The values in the table below are the maximum zone-centre phonon frequency without LO shift and longitudinal speed of sound of 16 crystals of three elements, calculated with LDA using SIESTA.

| crystal | structure | max. phonon at Γ, no LO shift (cm⁻¹) | longitudinal speed of sound (km/s) |
|---|---|---|---|
| NiPtTe2 | R3m | 241 | 3.25 |
| CdSn5O6 | Cm | 551 | 3.60 |
| CdGeSe | P3m1 | 177 | 3.76 |
| KNaSe | P4/nmm | 201 | 3.82 |
| Zn2PBr | P3m1 | 378 | 3.87 |
| Mg3Te2Se | P3m1 | 313 | 4.02 |
| InAlSb2 | P-4m2 | 317 | 4.14 |
| Al2BiAs | P-4m2 | 346 | 4.33 |
| In3As2P | I-4m2 | 306 | 4.36 |
| NaLiSe | P4/nmm | 396 | 4.52 |
| LiCdN | half-Heusler | 365 | 5.03 |
| In3BiO6 | R3 | 595 | 5.30 |
| TaAgO3 | cubic perovskite | 598 | 6.39 |
| IrRuO4 | Cmmm | 763 | 6.91 |
| Al2PN | P3m1 | 651 | 8.33 |
| MgBeO2 | P3m1 | 873 | 8.82 |

The maximum zone-centre phonon frequency without LO shift and the longitudinal speed of sound broadly go together here, so that a higher maximum zone-centre phonon frequency without LO shift usually comes with a higher longitudinal speed of sound. CdSn5O6 and In3As2P go against the trend. With a maximum zone-centre phonon frequency without LO shift of 551 cm⁻¹, CdSn5O6 lies above In3As2P at 306 cm⁻¹, while its longitudinal speed of sound is lower, at 3.60 km/s against 4.36 km/s.